Calculated density of states near the Fermi level and maximum atomic spin moment for point defects in crystals that contain cobalt

Here 6 point defects in crystals that contain cobalt appear with their density of states near the Fermi level and maximum atomic spin moment, each computed with BLYP using SIESTA. A relaxation with PBEsol provides the crystal structures used here.

```
crystal	crystal structure	defect	DOS within 0.4 eV of the Fermi level (states/eV per atom)	max. spin moment of an atom (μB)
Al4Co2NiIr	Pmm2	Co-on-Ni antisite, cell of 32 atoms	0.457	0.4
FeCoNiPt	Pmmm	25% Al	0.821	2.8
TiTaCoRu	P4mm	25% Ni	0.882	1.0
Co7Ag3Rh2	P3m1	14.3% Al	0.947	1.8
FeCo	P3m1	16.7% Ni	1.318	2.3
HfCo2	cubic Laves	Co-on-Hf antisite, cell of 24 atoms	1.335	1.0
```

The Co-on-Hf antisite in HfCo2 has the highest density of states near the Fermi level in the table, 1.335 states/eV per atom, and the Co-on-Ni antisite in Al4Co2NiIr the lowest, 0.457 states/eV per atom. Knowing the density of states near the Fermi level tells us little about the maximum atomic spin moment here. Compare FeCo with 16.7% Ni and the Co-on-Hf antisite in HfCo2: similar densities of states near the Fermi level (1.318 states/eV per atom, 1.335 states/eV per atom), clearly different maximum atomic spin moments (2.3 μB, 1.0 μB).